# Calculated heat capacity at 300 K, transverse speed of sound, minimum optical phonon frequency and c-axis thermal expansion coefficient at 300 K of crystals of space group P-3m1

For this exercise we computed the heat capacity at 300 K, transverse speed of sound, minimum optical phonon frequency and c-axis thermal expansion coefficient at 300 K of 7 crystals of space group P-3m1 with PET-OMAD-S, using UPET, and collected the results in the following table.

```
crystal    isobaric heat capacity at 300 K (J/(K·mol of atoms))  transverse speed of sound (km/s)  min. optical phonon at Γ (cm⁻¹)  c-axis thermal expansion coefficient at 300 K (×10⁻⁶/K)
YSc2N3                                                    19.82                              5.39                           151.95                                                      5.4
TaMoC2                                                    18.92                              4.20                           145.91                                                      1.0
SrAl2Si2                                                  22.56                              3.44                           115.57                                                     14.5
NiCuSb2                                                   24.61                              2.18                           116.45                                                     14.2
MgPb2SeS2                                                 24.99                              2.10                            48.09                                                     19.5
MgPb2Se3                                                  24.83                              1.93                            41.82                                                    -70.0
Pb3Te2S                                                   26.16                              1.53                            41.41                                                    126.7
```

As for the minimum optical phonon frequency, the two ends of the range are marked by YSc2N3 with 151.95 cm⁻¹ and by Pb3Te2S with 41.41 cm⁻¹. On the whole, the minimum optical phonon frequency rises along with the transverse speed of sound: where the transverse speed of sound is higher, the minimum optical phonon frequency is usually higher too.

You can see an exception in SrAl2Si2 and NiCuSb2: SrAl2Si2 has the higher transverse speed of sound of the two, 3.44 km/s compared with 2.18 km/s, and still its minimum optical phonon frequency (115.57 cm⁻¹) is lower than that of NiCuSb2 (116.45 cm⁻¹). The 3 crystals that contain lead have a mean minimum optical phonon frequency of 43.77 cm⁻¹, while the others average 132.47 cm⁻¹.